## Crystals of space group P-3m1: Grüneisen parameter, entropy at 298 K and formation energy

Each of the 7 crystals of space group P-3m1 in this table has its Grüneisen parameter, entropy at 298 K and formation energy given, calculated with PBEsol in VASP.

| crystal | Grüneisen parameter at 300 K | entropy at 298 K (J/(K·mol of atoms)) | formation energy (eV/atom) |
|---|---|---|---|
| La2SO2 | 1.528 | 26.4 | -3.249 |
| BaCd2Sb2 | 1.261 | 48.9 | -0.528 |
| CaMg2Bi2 | 1.317 | 40.2 | -0.574 |
| Y3MgTl2 | 1.603 | 44.2 | -0.393 |
| Sc2AlNi3 | 1.811 | 31.4 | -0.565 |
| Sc3Au2Rh | 1.803 | 41.7 | -0.843 |
| CsAu3Se2 | 0.968 | 52.8 | -0.398 |

Crystals with a higher entropy at 298 K mostly have a higher formation energy too. Sc3Au2Rh and Sc2AlNi3 go against this. Sc3Au2Rh has the higher entropy at 298 K, 41.7 J/(K·mol of atoms) to 31.4 J/(K·mol of atoms), while its formation energy of -0.843 eV/atom is lower than the -0.565 eV/atom of Sc2AlNi3. The formation energy ranges from -3.249 eV/atom for La2SO2 up to -0.393 eV/atom for Y3MgTl2.